This table holds calculated density and lattice parameter a for 11 crystals of space group Pm that contain arsenic. The calculations were done in GPAW at the r2SCAN level. Unlike the other columns, the mean atomic mass is taken from the formula, not from the calculations.

| crystal | mean atomic mass (u) | density (g/cm³) | a (Å) |
|---|---|---|---|
| Al4AsP3 | 34.5 | 2.71 | 6.413 |
| B12Bi2SbAs3P6 | 45.0 | 5.38 | 5.901 |
| Al2In3AsP2N2 | 56.3 | 4.80 | 6.584 |
| Al4Sb2AsP | 57.2 | 3.74 | 7.190 |
| Al3GaSbAs3 | 62.1 | 4.23 | 5.788 |
| Al3GaSb2As2 | 68.0 | 4.35 | 6.875 |
| Ga2InBAs4 | 70.6 | 5.41 | 6.524 |
| Al2GaInSb2As2 | 79.0 | 4.79 | 7.370 |
| AlGaIn2SbAs3 | 84.1 | 5.16 | 7.367 |
| Bi2SbAs5Te6 | 120.0 | 6.63 | 7.152 |
| Bi3As5Te6 | 126.2 | 6.92 | 7.212 |

No crystal in the table exceeds the lattice parameter a of Al2GaInSb2As2, which is 7.370 Å, and none falls below that of Al3GaSbAs3, which is 5.788 Å. There is a tendency for the lattice parameter a to be larger when the mean atomic mass is higher. The tendency does not hold for Ga2InBAs4 and Al4Sb2AsP. With 70.6 u against 57.2 u, Ga2InBAs4 has the higher mean atomic mass, but with 6.524 Å against 7.190 Å, its lattice parameter a is smaller. Likewise, Al3GaSbAs3 does not follow the tendency when set beside Al4AsP3. Although Al3GaSbAs3 has a higher mean atomic mass than Al4AsP3 (62.1 u and 34.5 u), its lattice parameter a is smaller, at 5.788 Å against 6.413 Å for Al4AsP3.